Calculated maximum zone-centre phonon frequency without LO shift, entropy at 298 K and Poisson's ratio of crystals of three elements

Here we look at 18 crystals of three elements. Their maximum zone-centre phonon frequency without LO shift, entropy at 298 K and Poisson's ratio were calculated in VASP with PBEsol, and the table below shows the results.

| crystal | max. phonon at Γ, no LO shift (cm⁻¹) | entropy at 298 K (J/(K·mol of atoms)) | Poisson's ratio |
|---|---|---|---|
| ZrSnSe4 (I-4) | 266 | 45.0 | 0.298 |
| Na2AuSn (F-43m) | 202 | 44.4 | 0.327 |
| Na2AgSn (F-43m) | 194 | 43.4 | 0.307 |
| Ga3InSb4 (P-4m2) | 215 | 40.2 | 0.274 |
| LiGaTe2 (I-42d) | 321 | 38.5 | 0.316 |
| NiBiSe (P2_13) | 207 | 38.5 | 0.299 |
| Ga4Sb3As (P-43m) | 231 | 37.7 | 0.252 |
| In4SbP3 (P-43m) | 296 | 35.6 | 0.297 |
| Ga4SbAs3 (P3m1) | 260 | 34.9 | 0.254 |
| In4AsP3 (I-42m) | 325 | 34.2 | 0.292 |
| Mg3ZnSe4 (P-43m) | 305 | 34.0 | 0.351 |
| Al2CuPt (P-6m2) | 343 | 33.5 | 0.343 |
| Sc3TlB (Pm-3m) | 463 | 32.5 | 0.215 |
| Ti2PtW (P4/mmm) | 284 | 32.1 | 0.323 |
| SrClF (P4/nmm) | 311 | 31.8 | 0.290 |
| MgNiP (half-Heusler) | 325 | 27.0 | 0.344 |
| Ti3AlB (Pm-3m) | 722 | 23.1 | 0.196 |
| VCoSi (half-Heusler) | 373 | 19.8 | 0.272 |

Of all the crystals here, Mg3ZnSe4 has the highest Poisson's ratio (0.351), while Ti3AlB has the lowest (0.196). Knowing the Poisson's ratio of a crystal here tells you little about its maximum zone-centre phonon frequency without LO shift, since the two show no clear connection.